### Calculated lattice parameter a and Poisson's ratio of crystals of space group P-4m2 that contain phosphorus

The table lists the lattice parameter a and Poisson's ratio of 8 crystals of space group P-4m2 that contain phosphorus, as calculated at the LDA level with GPAW.

```
crystal  a (Å)  Poisson's ratio
GaBP2    3.459             0.22
Ga2AsP   3.915             0.26
GaAlP2   3.846             0.27
InBP2    3.528             0.27
Al2AsP   3.917             0.27
GaInP2   3.968             0.28
In2AsP   4.185             0.30
In2SbP   4.327             0.30
```

Descending one group in the series Al2AsP 0.27, Ga2AsP 0.26, In2AsP 0.30, with all other elements unchanged, the Poisson's ratio is not altered in a consistent direction. Crystals with a larger lattice parameter a tend to have a higher Poisson's ratio as well.

A departure from this tendency is seen for Ga2AsP and InBP2. Although the lattice parameter a of Ga2AsP (3.915 Å) is larger than that of InBP2 (3.528 Å), its Poisson's ratio is lower, at 0.26 against 0.27. The mean Poisson's ratio is 0.29 for the 4 crystals that contain indium and 0.26 for those that do not.